Crystals that contain lanthanum: density, volume per atom and formation energy

Below are 13 crystals that contain lanthanum, each with its density, volume per atom and formation energy as calculated with PBEsol in GPAW.

| crystal | density (g/cm³) | volume per atom (Å³) | formation energy (eV/atom) |
|---|---|---|---|
| La2Ru6Si3Ge (P-6m2) | 8.693 | 16.574 | -0.5821 |
| LaAlO3 (P3m1) | 5.441 | 13.054 | -2.7919 |
| La2PdO4 (I4/mmm) | 7.316 | 14.535 | -2.3691 |
| BaLaAl4 (P6/mmm) | 4.072 | 26.113 | -0.3100 |
| La2TiFeO6 (P4/mmm) | 6.906 | 11.482 | -2.8880 |
| La2CeIr9 (R3m) | 16.627 | 17.875 | -0.4890 |
| LaTiO3 (cubic perovskite) | 6.512 | 11.974 | -3.2740 |
| LaAg2 (P6/mmm) | 8.385 | 23.411 | -0.2742 |
| LaRh2Ge2 (I4/mmm) | 8.899 | 18.287 | -0.9325 |
| NaLaPd10 (P6/mmm) | 9.603 | 17.667 | -0.2437 |
| LaAlO3 (P-3m1) | 5.668 | 12.533 | -2.7261 |
| La5Si3 (I4/mcm) | 6.062 | 26.665 | -0.6360 |
| LaCo2Si (R-3m) | 7.011 | 16.867 | -0.4938 |

- Crystals with a higher formation energy mostly have a larger volume per atom too.
- Compare NaLaPd10 and La5Si3. The formation energy of NaLaPd10 is higher, -0.2437 eV/atom against -0.6360 eV/atom, but its volume per atom is smaller: 17.667 Å³ against 26.665 Å³.
- A further exception is LaCo2Si compared with LaRh2Ge2. By formation energy, LaCo2Si comes out ahead with -0.4938 eV/atom against -0.9325 eV/atom. Its volume per atom is nonetheless smaller, 16.867 Å³ against 18.287 Å³.